Listed here are 7 crystals that contain oxygen together with their band gaps. The calculations used SCAN as implemented in VASP 6.6.1. The calculations start from structures already relaxed with PBEsol. The mean atomic mass is not a calculated result. It follows from the formula.

```
crystal    structure  band gap (eV)  mean atomic mass (u)
CaZr2PbO6       Pmm2          3.608                    53
TiO          WC type          0.000                    32
TiOF            R-3m          0.000                    28
TaO2F         P4/mmm          1.885                    58
Sr2ZrTiO6       P4mm          3.030                    41
LaNbO4          Cmmm          2.368                    49
V3WO8           P2/m          0.000                    39
```

Crystals with a larger band gap mostly have a higher mean atomic mass as well. Compare Sr2ZrTiO6 with TaO2F. Sr2ZrTiO6 has the larger band gap, 3.030 eV against 1.885 eV, and still its mean atomic mass of 41 u is lower than the 58 u of TaO2F.